Substitution energy and maximum atomic spin moment of point defects in crystals that contain selenium

10 point defects in crystals that contain selenium with their substitution energy and maximum atomic spin moment, calculated with r2SCAN+D3(BJ) in GPAW 26.7.0.

| crystal | crystal structure | defect | substitution energy (eV) | max. spin moment of an atom (μB) |
|---|---|---|---|---|
| MoSeS | P-6m2 | Sc-doped, cell of 24 atoms | −0.2 | 0.184 |
| VMoTe3Se | P3m1 | Br-doped, cell of 24 atoms | 0.0 | 1.318 |
| AlSe | P-6m2 | P-doped, cell of 32 atoms | 1.7 | 0.151 |
| BiSeI | Pnma | S-doped, cell of 24 atoms | 1.9 | 0.385 |
| WMo3Se2S6 | Pmm2 | Bi-doped, cell of 24 atoms | 2.3 | 0.152 |
| InSe | P6_3/mmc | Te-doped, cell of 32 atoms | 2.6 | 0.235 |
| WMoSeS3 | Cm | Fe-doped, cell of 24 atoms | 3.1 | 2.383 |
| GaSe | P-6m2 | W-doped, cell of 32 atoms | 4.0 | 0.735 |
| WMoSe4 | P-6m2 | Sb-doped, cell of 24 atoms | 4.6 | 0.222 |
| W2Se3S | P3m1 | Bi-doped, cell of 24 atoms | 5.3 | 0.209 |

In this table, substitution energy does not follow maximum atomic spin moment in any clear way. Maximum atomic spin moment ranges from 0.151 μB for P-doped AlSe to 2.383 μB for Fe-doped WMoSeS3. The energies given are for neutral defects, where atoms are exchanged with the pure elements.